Elk 10.4.9 calculations at the WC level provide the densities of states near the Fermi level listed here for 14 crystals of space group Fm-3m. The crystal structures had been relaxed with PBEsol before these calculations. The column for mean atomic mass is derived from the formula alone.

| crystal | mean atomic mass (u) | DOS within 0.2 eV of the Fermi level (states/eV per atom) |
|---|---|---|
| AlMo3 | 78.7 | 0.817 |
| InW3 | 166.6 | 0.786 |
| AlNi3 | 50.8 | 0.712 |
| InSn3 | 117.7 | 0.580 |
| NaLi3 | 11.0 | 0.463 |
| Li3Cd | 33.3 | 0.453 |
| Li3In | 33.9 | 0.392 |
| Li3Ga | 22.6 | 0.389 |
| Li3Ge | 23.4 | 0.325 |
| Li3Pb | 57.0 | 0.318 |
| InAu3 | 176.4 | 0.283 |
| AlCu3 | 54.4 | 0.270 |
| AlAg3 | 87.6 | 0.265 |
| InAg3 | 109.6 | 0.264 |

With 0.817 states/eV per atom, AlMo3 has the highest density of states near the Fermi level listed, while InAg3 has the lowest at 0.264 states/eV per atom. Across the table, knowing the density of states near the Fermi level of a crystal says little about its mean atomic mass.